For 8 crystals that contain rubidium, the formation energy, density and volume per atom listed here come from calculations with PET-MAD-S 1.6, carried out in UPET 0.3.1. One column stands apart: the mean atomic mass is read off the formula, not obtained from the calculations.

```
crystal	structure	formation energy (eV/atom)	mean atomic mass (u)	density (g/cm³)	volume per atom (Å³)
RbNa3F4	Cmmm	-2.8576	28.80	3.2	14.87
Rb2MgF4	I4/mmm	-3.3936	38.75	4.0	16.15
CsRb2KZr2F12	P3m1	-3.7019	41.85	4.0	17.53
RbLaAl2Ge2	Pmm2	-0.3605	70.60	4.5	26.02
Rb4TeS	R-3m	-1.2131	83.59	3.1	44.83
Rb2PtSi2	P-3m1	-0.0682	84.44	3.4	41.30
Rb2SnI4BrCl	I4mm	-1.3219	101.40	4.2	39.62
RbGeI3	cubic perovskite	-1.0057	107.76	4.3	41.22
```

CsRb2KZr2F12 has the lowest formation energy in the table (−3.7019 eV/atom), and Rb2PtSi2 the highest (−0.0682 eV/atom). There is a general trend linking the two properties. Crystals whose formation energy is higher mostly have a volume per atom that is larger too. The trend does not always hold. RbNa3F4 has a higher formation energy than CsRb2KZr2F12 (−2.8576 eV/atom against −3.7019 eV/atom), yet its volume per atom is smaller: 14.87 Å³ compared with 17.53 Å³.